Calculated formation energy and density of states near the Fermi level for 9 crystals of three elements are given in the table. The calculations used PBE as implemented in GPAW 26.7.0. The mean atomic mass is not a result of the calculations. It follows directly from the formula.

```
crystal   structure  formation energy (eV/atom)  mean atomic mass (u)  DOS within 0.2 eV of the Fermi level (states/eV per atom)
GaCuS2       Pmn2_1                     -0.5146                  49.3                                                        0.0
Al2CuRu        Cmme                     -0.4832                  54.6                                                        0.5
Si2GeSn         R3m                      0.1252                  61.9                                                        0.1
Fe2CoRh        Cmcm                     -0.0308                  68.4                                                        0.9
Sc6BiSb       P-6m2                     -0.4190                  75.1                                                        1.4
TiMoSe2       P-3m1                     -0.5258                  75.4                                                        0.8
Zr2Hf3N5       Immm                     -1.7149                  78.8                                                        0.3
PdPtSi2      P2_1/m                     -0.5952                  89.4                                                        0.3
InAgAu3        P3m1                     -0.0737                 162.7                                                        0.3
```

Of the crystals listed, Sc6BiSb has the highest density of states near the Fermi level, at 1.4 states/eV per atom, while GaCuS2 has the lowest, at 0.0 states/eV per atom. In this set of crystals, the density of states near the Fermi level and the mean atomic mass do not appear to be related in any clear way.